Here we report the minimum optical phonon frequency, density, shear modulus and density of states near the Fermi level for 6 crystals that contain rhenium, all calculated with PBEsol using GPAW 26.7.0.

```
crystal  structure  min. optical phonon at Γ (cm⁻¹)  density (g/cm³)  shear modulus (GPa)  DOS within 0.2 eV of the Fermi level (states/eV per atom)
PtRe          Pmma                             78.8             21.7                  148                                                        0.9
TaRe2       I4/mmm                            125.0             19.7                  146                                                        0.7
ReGe2       I4/mmm                            156.1             12.5                   97                                                        0.5
Fe2ReSi    Heusler                            181.9             11.5                   50                                                        0.8
VReB4        P-6m2                            212.3              8.8                  222                                                        0.3
ReO3     ReO3 type                            359.8              7.4                  132                                                        0.2
```

The order by minimum optical phonon frequency is the exact reverse of the order by density. At 359.8 cm⁻¹, the minimum optical phonon frequency of ReO3 is the highest in the table. PtRe sits at the other end with 78.8 cm⁻¹.